Mean nearest-neighbour distance, Debye temperature and maximum zone-centre phonon frequency without LO shift of crystals that contain silicon

For 14 crystals that contain silicon, the table gives mean nearest-neighbour distance, Debye temperature and maximum zone-centre phonon frequency without LO shift. The values come from PBEsol calculations run in GPAW 26.7.0.

```
crystal       structure  mean nearest-neighbour distance (Å)  elastic Debye temperature (K)  max. phonon at Γ, no LO shift (cm⁻¹)
SiC              P6_3mc                               1.8889                           1141                                   908
ScTaSi2O8         I-4m2                               1.7100                            681                                  1033
YTaSi2O8          I-4m2                               1.7276                            620                                  1051
WMoSi2Ge2          Cmmm                               2.6257                            581                                   395
NbCoSi     half-Heusler                               2.4145                            556                                   341
SnSiO4            I-4m2                               1.8376                            555                                   846
Hf2SiGeO8           I-4                               1.7969                            545                                   849
Ti2ZnSi            Pmmm                               2.7069                            462                                   331
SiGe              P-3m1                               2.3901                            448                                   479
Ru4SiGe3             R3                               2.4271                            429                                   413
Si4GeSn           I-4m2                               2.4160                            428                                   462
Si3GeSn2          I-4m2                               2.5140                            352                                   369
Ba2SrSi6          P-3m1                               2.6842                            350                                   422
SiGe2Pb           P-4m2                               2.5112                            249                                   351
```

On the whole, maximum zone-centre phonon frequency without LO shift runs against mean nearest-neighbour distance: where the mean nearest-neighbour distance is larger, the maximum zone-centre phonon frequency without LO shift tends to be lower. Compare Ba2SrSi6 with NbCoSi. Ba2SrSi6 has the larger mean nearest-neighbour distance, 2.6842 Å against 2.4145 Å, and still its maximum zone-centre phonon frequency without LO shift of 422 cm⁻¹ is higher than the 341 cm⁻¹ of NbCoSi.

The 4 crystals that contain oxygen have a mean maximum zone-centre phonon frequency without LO shift of 945 cm⁻¹, the others one of 447 cm⁻¹. At the top of the range in maximum zone-centre phonon frequency without LO shift stands YTaSi2O8 with 1051 cm⁻¹. At the bottom stands Ti2ZnSi with 331 cm⁻¹.

These results say nothing about whether every crystal here can be made. Some are known only on paper.